### Density, density of states near the Fermi level and mean nearest-neighbour distance for a set of crystals of space group I4/mmm that contain nitrogen

Calculations with LAK in VASP 6.6.1 provide the density, density of states near the Fermi level and mean nearest-neighbour distance of the 10 crystals of space group I4/mmm that contain nitrogen shown in the table below.

| crystal | density (g/cm³) | DOS within 0.2 eV of the Fermi level (states/eV per atom) | mean nearest-neighbour distance (Å) |
|---|---|---|---|
| KN2 | 2.1 | 0.6 | 1.684 |
| Ti2MoN3 | 6.5 | 0.5 | 2.127 |
| Ti2WN3 | 8.9 | 0.5 | 2.136 |
| Ti2NbN3 | 6.2 | 0.4 | 2.134 |
| Ti2Nb3N5 | 7.0 | 0.4 | 2.159 |
| TaNb2N3 | 10.2 | 0.4 | 2.175 |
| Hf3Ti2N5 | 10.5 | 0.4 | 2.201 |
| HfTi2N3 | 8.3 | 0.4 | 2.128 |
| Hf2Ti3C2N3 | 8.5 | 0.3 | 2.145 |
| HfCr2N3 | 8.7 | 0.2 | 2.101 |

The mean nearest-neighbour distance is largest for Hf3Ti2N5, at 2.201 Å, and smallest for KN2, at 1.684 Å. Crystals with a larger mean nearest-neighbour distance tend, on the whole, to have a higher density as well. Ti2NbN3 departs from this trend. Its mean nearest-neighbour distance is larger than that of HfCr2N3 (2.134 Å against 2.101 Å), yet its density is lower (6.2 g/cm³ against 8.7 g/cm³). The comparison of Ti2Nb3N5 with Ti2WN3 likewise departs from the trend. Here Ti2Nb3N5 exhibits the larger mean nearest-neighbour distance (2.159 Å versus 2.136 Å), yet its density of 7.0 g/cm³ is lower than the 8.9 g/cm³ found for Ti2WN3.